## Listing of elastic constant C12, elastic constant C44, formation energy and density for crystals of three elements

Runs with PBE in VASP give the elastic constant C12, elastic constant C44, formation energy and density of 11 crystals of three elements shown below.

| crystal | C12 (GPa) | C44 (GPa) | formation energy (eV/atom) | density (g/cm³) |
|---|---|---|---|---|
| CoRuSi2 (P4/mmm) | 186.9 | 66.4 | -0.497 | 7.643 |
| Al3GaO6 (R3) | 153.1 | 110.9 | -2.712 | 4.513 |
| Al2PN (R-3m) | 125.9 | 72.1 | -0.432 | 3.406 |
| Sc3AlN4 (R-3m) | 117.5 | 135.8 | -1.687 | 4.199 |
| TiSi3C4 (P3m1) | 101.8 | 45.9 | -0.182 | 3.353 |
| Ti3AuC (Pm-3m) | 75.3 | 93.6 | -0.659 | 8.009 |
| TiAlCo (P3m1) | 62.1 | 35.0 | -0.141 | 5.157 |
| Ga7As2P5 (R3m) | 40.4 | 42.7 | -0.391 | 4.347 |
| Zn2TeSe (R3m) | 32.1 | 21.2 | -0.560 | 5.277 |
| Al4AsP3 (P-4m2) | 30.7 | 58.1 | -0.589 | 2.663 |
| TiTl2F6 (P-3m1) | 25.0 | 5.0 | -2.775 | 6.059 |

A higher elastic constant C44 mostly goes with a higher elastic constant C12. Compare Sc3AlN4 with CoRuSi2: the elastic constant C44 of Sc3AlN4 is higher at 135.8 GPa (against 66.4 GPa), but its elastic constant C12 of 117.5 GPa is lower than the 186.9 GPa of CoRuSi2.

With PBE, calculated volumes are usually a little too large, which makes the densities a little too low.